For 17 crystals of space group R3m, we calculated mean nearest-neighbour distance, density, elastic constant C11 and Debye temperature with PBEsol, using VASP 6.6.1. The results are given in the following table.

| crystal | mean nearest-neighbour distance (Å) | density (g/cm³) | C11 (GPa) | elastic Debye temperature (K) |
|---|---|---|---|---|
| AgBiPI | 2.7961 | 7.665 | 82.4 | 145 |
| MgCdTe2 | 2.7943 | 4.814 | 60.2 | 169 |
| InAlSb2 | 2.7066 | 5.018 | 84.8 | 231 |
| In4Sb2AsP | 2.6710 | 5.479 | 82.3 | 215 |
| AlGa4Sb5 | 2.6485 | 5.290 | 98.2 | 260 |
| Hf2NiPtSn2 | 2.6314 | 11.950 | 245.4 | 309 |
| GaHgSbSe | 2.5571 | 6.819 | 82.7 | 199 |
| NbCu3Te3Se | 2.4873 | 6.341 | 75.2 | 222 |
| Ga2In3As3P2 | 2.4788 | 5.146 | 114.5 | 290 |
| Al3GaAs3P | 2.4221 | 3.795 | 139.4 | 392 |
| Si3Sn | 2.4110 | 3.613 | 135.9 | 407 |
| Zn3HgSeS3 | 2.3735 | 5.536 | 112.6 | 261 |
| AlGa4AsP4 | 2.3647 | 4.057 | 157.6 | 421 |
| Si7Ge | 2.3567 | 2.745 | 179.3 | 568 |
| YScIn2N4 | 2.3099 | 6.886 | 348.6 | 561 |
| GaBP2 | 2.0682 | 3.786 | 212.8 | 608 |
| Al4PN3 | 1.9459 | 3.036 | 246.5 | 671 |

There is a general tendency for the elastic constant C11 to be higher in crystals whose Debye temperature is higher. An exception is found in AlGa4AsP4 and Hf2NiPtSn2. The Debye temperature is 421 K for AlGa4AsP4 and 309 K for Hf2NiPtSn2, so AlGa4AsP4 has the higher Debye temperature, while its elastic constant C11, 157.6 GPa, is lower than that of Hf2NiPtSn2, 245.4 GPa.